### Results for crystals of three elements: transverse speed of sound and Young's modulus

Runs with PET-OMat-S in UPET give the transverse speed of sound and Young's modulus of 12 crystals of three elements shown below.

| crystal | structure | transverse speed of sound (km/s) | Young's modulus (GPa) |
|---|---|---|---|
| InAuSn | half-Heusler | 1.26 | 41 |
| CdHgS2 | R3m | 1.71 | 46 |
| HfZnGa | P-62m | 2.28 | 135 |
| ScHfCo2 | P4/mmm | 2.57 | 156 |
| TiSnS4 | Imma | 2.64 | 63 |
| ZrWO5 | Pm | 3.12 | 144 |
| HfMoN | Pm | 3.14 | 295 |
| Co2Ni3Si10 | Immm | 3.16 | 132 |
| VNi4Mo | Pmmm | 3.20 | 239 |
| WMoN2 | Pmm2 | 3.27 | 355 |
| HfTi7Si8 | Cm | 4.28 | 228 |
| MoSiGe | Cmmm | 4.33 | 335 |

As a rule, where the Young's modulus is higher, the transverse speed of sound is higher too. Exceptions exist, among them ScHfCo2 and Co2Ni3Si10. The Young's modulus of ScHfCo2 is higher (156 GPa versus 132 GPa), while its transverse speed of sound is lower (2.57 km/s versus 3.16 km/s). At the top in Young's modulus stands WMoN2 with 355 GPa, at the bottom InAuSn with 41 GPa. Splitting the table gives a mean Young's modulus of 306 GPa for the 4 crystals that contain molybdenum and 118 GPa for the rest.